## Computed elastic constant C12, longitudinal speed of sound, transverse speed of sound and Poisson's ratio for crystals of space group P-43m

The table lists the elastic constant C12, longitudinal speed of sound, transverse speed of sound and Poisson's ratio of 16 crystals of space group P-43m, calculated with PET-OMat-S in UPET.

| crystal | C12 (GPa) | longitudinal speed of sound (km/s) | transverse speed of sound (km/s) | Poisson's ratio |
|---|---|---|---|---|
| Ge3C5 | 103.29 | 9.0 | 5.8 | 0.15 |
| Si5C3 | 96.52 | 10.6 | 6.5 | 0.19 |
| Ge5C3 | 80.15 | 6.6 | 4.0 | 0.21 |
| Be4SeS3 | 57.92 | 7.7 | 4.6 | 0.21 |
| SiSn3C4 | 95.72 | 6.7 | 4.1 | 0.21 |
| Si7Ge | 54.12 | 7.8 | 4.7 | 0.22 |
| Al3BAs4 | 52.28 | 6.0 | 3.6 | 0.23 |
| Al4Sb3As | 37.83 | 4.8 | 2.8 | 0.26 |
| Ga3InSb4 | 31.18 | 3.8 | 2.2 | 0.26 |
| In3BP4 | 55.04 | 5.3 | 2.9 | 0.27 |
| Rb4MoSe4 | 7.22 | 2.5 | 1.4 | 0.28 |
| MgMn3Te4 | 33.86 | 3.5 | 1.6 | 0.36 |
| Y3GaN4 | 96.14 | 5.6 | 2.6 | 0.37 |
| Na3CaYSe4 | 27.14 | 3.9 | 1.8 | 0.37 |
| Mo3SiC4 | 194.51 | 6.7 | 2.7 | 0.40 |
| Mg3Ag2Te4 | 34.42 | 3.2 | 1.3 | 0.41 |

Where the elastic constant C12 was higher, the longitudinal speed of sound was usually higher too. Y3GaN4 (elastic constant C12 96.14 GPa, longitudinal speed of sound 5.6 km/s) and Si7Ge (elastic constant C12 54.12 GPa, longitudinal speed of sound 7.8 km/s) did not fit: the crystal with the higher elastic constant C12 had the lower longitudinal speed of sound. The mean elastic constant C12 was 114.04 GPa for the 5 crystals that contain carbon and 44.29 GPa for all other entries. Mo3SiC4 had the highest elastic constant C12, at 194.51 GPa, and Rb4MoSe4 the lowest, at 7.22 GPa.